### Calculated band gaps of crystals that contain arsenic

This table gives calculated band gaps for 7 crystals that contain arsenic. The method is MN15-L, and the calculations were done in VASP. The structures come from an earlier relaxation with r2SCAN. No calculation lies behind the mean atomic mass. It follows directly from the formula.

```
crystal             band gap (eV)  mean atomic mass (u)
GaAs (zinc blende)          1.597                    72
Al4SbAs3 (Amm2)             1.146                    57
Al2InAsP2 (Imm2)            1.421                    51
In3Sb2As (I-4m2)            0.000                   110
AlIn2AsP2 (I-4m2)           1.635                    66
In3AsP2 (I-4m2)             0.884                    80
In4SbAs3 (Amm2)             0.000                   101
```

- In most pairs of crystals, the one with the higher mean atomic mass has the smaller band gap.
- Not every crystal fits. GaAs has the higher mean atomic mass (72 u, against 57 u for Al4SbAs3) but the larger band gap (1.597 eV, against 1.146 eV).
- AlIn2AsP2 and Al2InAsP2 also go against the tendency. AlIn2AsP2 has the higher mean atomic mass (66 u against 51 u), yet its band gap is larger than that of Al2InAsP2: 1.635 eV against 1.421 eV.
- The 3 crystals that contain antimony have a mean band gap of 0.382 eV. For the others, the mean is 1.384 eV.